## Work function and density of states near the Fermi level computed for a set of films that contain aluminium

The table lists work function and density of states near the Fermi level for 17 films that contain aluminium, calculated with PBE in GPAW 26.7.0. All crystals were first relaxed with PBEsol, and the calculations were then performed on the relaxed structures.

```
crystal	crystal structure	film	work function (eV)	DOS within 0.2 eV of the Fermi level (states/eV per atom)
AlB2As3(001)	–	8 Å, B at the surface	5.3	0.539
AlCo(110)	CsCl type	10.0 Å	4.9	0.588
Al2CoRu(110)	P4/mmm	8.2 Å	4.8	0.876
AlCo2Si2(11-20)	P-3m1	5.8 Å	4.7	0.586
Al2Cu(101)	I4/mcm	11.3 Å	4.4	0.377
Al2Cu3(100)	C2/m	7.1 Å	4.4	0.344
AlGa2InCu2(110)	–	8 Å, In at the surface	4.4	0.433
Ti2Al3Ga3(100)	–	8 Å, Al at the surface	4.4	0.734
Al2GaCo2(11-20)	P3m1	4.0 Å	4.3	1.077
AlAg(11-20)	R-3m	10.2 Å	4.3	0.384
ZnAlCu3(001)	–	8 Å, Zn at the surface	4.2	0.364
Al12Mo(001)	Im-3	3.8 Å	4.2	0.686
Al2CoCu3(11-20)	R-3m	5.8 Å	4.2	0.672
Zn2Al10Cd3(100)	–	7 Å, Zn at the surface	4.1	0.398
ZrAlC2(110)	P4/mmm	11.4 Å	4.1	0.619
Ta3Al2In(110)	–	12 Å, In at the surface	4.0	0.522
Sr5Al3Ga5Cd2(11-20)	–	11 Å, Cd at the surface	3.6	0.721
```

Among these crystals, Al2GaCo2(11-20) has the highest density of states near the Fermi level, 1.077 states/eV per atom, and Al2Cu3(100) has the lowest, 0.344 states/eV per atom. Within this set, there is no evident tendency linking work function with density of states near the Fermi level. Averaged over the 5 crystals that contain cobalt, the density of states near the Fermi level is 0.760 states/eV per atom, while the remaining crystals average 0.510 states/eV per atom.